### Calculated volumes per atom for crystals of three elements

In the following table, 14 crystals of three elements are compared by their volumes per atom. These values come from calculations with PBE+U in VASP. The column with the mean atomic mass follows from the formula alone and is not a calculated result.

| crystal | structure | volume per atom (Å³) | mean atomic mass (u) |
|---|---|---|---|
| Mn4OF6 | Ccce | 12.58 | 31.79 |
| Li3MnO3 | P4_2/mnm | 10.38 | 17.68 |
| Fe2NiF6 | P4_2/mnm | 12.32 | 31.60 |
| LaMnF7 | P2_1 | 15.68 | 36.31 |
| VInO4 | Cmcm | 14.32 | 38.29 |
| Mn3RhO6 | P2_1/c | 10.75 | 36.37 |
| TmV2F11 | I4/mcm | 13.45 | 34.27 |
| PrNiO3 | Pnma | 11.66 | 49.52 |
| CaFe3O4 | R-3c | 12.19 | 33.95 |
| KMnF5 | Cmce | 16.84 | 27.00 |
| SrEu9Si6 | I4/m | 30.46 | 101.49 |
| Fe2S3O9 | P6_3/m | 14.41 | 25.13 |
| Mn7TlO12 | Im-3 | 10.75 | 39.05 |
| TaMnF7 | P2_1/m | 13.79 | 40.99 |

The volume per atom ranges from 10.38 Å³ for Li3MnO3 up to 30.46 Å³ for SrEu9Si6. The volume per atom and the mean atomic mass do not seem to be related in any clear way for these crystals. A mean volume per atom of 12.13 Å³ is found for the 8 crystals that contain oxygen, while the other crystals have a mean of 17.09 Å³.